### Computed lattice parameter a, Fermi velocity, maximum zone-centre phonon frequency without LO shift and density across crystals with the rock-salt structure

In this experiment the lattice parameter a, Fermi velocity, maximum zone-centre phonon frequency without LO shift and density of 15 crystals with the rock-salt structure were computed with r2SCAN, and GPAW was used for all runs. The table collects the results.

```
crystal	a (Å)	mean Fermi velocity (×10⁵ m/s)	max. phonon at Γ, no LO shift (cm⁻¹)	density (g/cm³)
HgTe	6.0978	7.523	78.9	9.614
YS	5.5204	9.026	291.2	4.776
VH	3.9399	2.806	1039.5	5.642
LaS	5.8889	7.242	257.6	5.561
MoC	4.3589	6.018	324.2	8.658
TaSi	5.1363	6.933	358.9	10.247
ScBi	6.0118	6.305	186.2	7.763
TaC	4.4650	9.953	523.7	14.398
HgS	5.5355	5.012	123.7	9.111
VC	4.1566	4.848	519.0	5.823
HfN	4.5300	11.103	496.2	13.755
ZrN	4.5811	10.411	483.4	7.270
InAs	5.6823	8.003	113.9	6.869
ScS	5.2107	7.493	315.2	3.616
NbC	4.4773	8.446	501.9	7.765
```

Of all crystals in the table, VH has the highest maximum zone-centre phonon frequency without LO shift, at 1039.5 cm⁻¹, and HgTe the lowest, at 78.9 cm⁻¹. The lattice parameter a and the maximum zone-centre phonon frequency without LO shift move mostly in opposite directions: a larger lattice parameter a usually goes with a lower maximum zone-centre phonon frequency without LO shift.

Compare HfN with MoC: although HfN has the larger lattice parameter a, 4.5300 Å as opposed to 4.3589 Å, its maximum zone-centre phonon frequency without LO shift (496.2 cm⁻¹) is higher than that of MoC (324.2 cm⁻¹). The tendency is broken by LaS and HgS as well. Here the larger lattice parameter a belongs to LaS, 5.8889 Å as opposed to 5.5355 Å, whereas the maximum zone-centre phonon frequency without LO shift is higher for LaS (257.6 cm⁻¹) than for HgS (123.7 cm⁻¹). Along VC 519.0 cm⁻¹, NbC 501.9 cm⁻¹, TaC 523.7 cm⁻¹ the maximum zone-centre phonon frequency without LO shift does not move in one direction throughout, although only one element changes down the group.